Computed change in volume per atom and distance to the site's neighbours of point defects in crystals that contain germanium

This table collects calculated change in volume per atom and distance to the site's neighbours for 12 point defects in crystals that contain germanium. The method throughout is r2SCAN+rVV10, and the program is the unnamed code.

| crystal | crystal structure | defect | change in volume (%) | mean distance to neighbours (Å) |
|---|---|---|---|---|
| Ge3N4 | P6_3/m | 4.17% Ni | 0.3 | 1.86 |
| ZnGeP2 | I-42d | Si-doped, cell of 32 atoms | 0.4 | 2.37 |
| Si4GeSn | P3m1 | P-doped, cell of 24 atoms | −0.6 | 2.39 |
| GeSe | Pnma | 25% Pt | −7.0 | 2.44 |
| Ge | diamond | 3.12% As | 1.1 | 2.51 |
| SrNi2Ge | P6_3/mmc | Pd-doped, cell of 32 atoms | 1.0 | 2.53 |
| MnAlGe | P4/nmm | Sn-doped, cell of 24 atoms | 2.5 | 2.73 |
| GeSb4Te6S | P-3m1 | Ti-doped, cell of 48 atoms | −0.5 | 2.87 |
| GeSb2Te2Se2 | R3m | P-doped, cell of 28 atoms | −1.7 | 2.88 |
| Ge3Sb2Se6 | R3m | Sn-doped, cell of 33 atoms | −0.2 | 2.92 |
| GeAs2Te4 | R-3m | Br-doped, cell of 28 atoms | 1.0 | 3.05 |
| GeBi2Te4 | R3m | Sn-doped, −1.5% biaxial strain in the (0001) plane, cell of 28 atoms | −0.6 | 3.15 |

The largest change in volume per atom in the table belongs to Sn-doped MnAlGe (2.5 %). The smallest change in volume per atom belongs to GeSe with 25% Pt (−7.0 %). For these crystals the distance to the site's neighbours and the change in volume per atom appear unrelated, at least in any way that is clear from the table.